The table lists shear modulus, minimum optical phonon frequency and mean nearest-neighbour distance for 16 crystals of four elements, calculated at the PBE+D3 level with CP2K 2026.2.

| crystal | structure | shear modulus (GPa) | min. optical phonon at Γ (cm⁻¹) | mean nearest-neighbour distance (Å) |
|---|---|---|---|---|
| Ag2PbAsI | P3m1 | 6.7 | 19.99 | 2.7643 |
| SrLi4Se2I2 | P4/mmm | 11.4 | 18.37 | 2.6822 |
| LiIn2AgTe4 | I-4 | 12.8 | 32.30 | 2.7426 |
| LiIn2AgSe4 | I-4 | 13.3 | 37.00 | 2.5533 |
| Zn3Bi2S2Cl8 | C2/m | 13.8 | -58.73 | 2.5621 |
| BiSbTe2Se | R3m | 17.3 | 43.75 | 3.0454 |
| Ba2Ag2BiP | P-6m2 | 21.6 | 19.86 | 3.0080 |
| AlInBiAs | Pmm2 | 22.9 | 38.10 | 2.6354 |
| AlBSbN | P-6m2 | 30.7 | -232.35 | 2.0104 |
| Ba2Ag2AsP | P-6m2 | 30.9 | 64.09 | 2.9058 |
| AlIn2AsP2 | P3m1 | 32.4 | 40.93 | 2.4877 |
| Bi4PBrO4 | C2/m | 32.6 | -37.16 | 2.4400 |
| Ga3In2As4P | R3m | 33.8 | 37.71 | 2.4844 |
| Al4Sb2AsP | Pm | 36.6 | 60.51 | 2.4853 |
| ZnSnSeC | I2_12_12_1 | 37.1 | 74.48 | 2.2278 |
| AlGa2As2P | I-4m2 | 44.1 | 57.14 | 2.4292 |

Mean nearest-neighbour distance and shear modulus tend to move in opposite directions across the table. The trend does not hold for Ba2Ag2AsP and LiIn2AgSe4: with a larger mean nearest-neighbour distance (2.9058 Å against 2.5533 Å), Ba2Ag2AsP has a higher shear modulus (30.9 GPa against 13.3 GPa).

A further exception is Al4Sb2AsP: its mean nearest-neighbour distance is larger than that of AlBSbN (2.4853 Å vs. 2.0104 Å), yet its shear modulus is higher (36.6 GPa vs. 30.7 GPa). A mean shear modulus of 12.5 GPa holds for the 3 crystals that contain lithium, compared with 27.7 GPa for the others.

Negative entries in the phonon table denote imaginary frequencies and indicate that the structure is unstable in this form.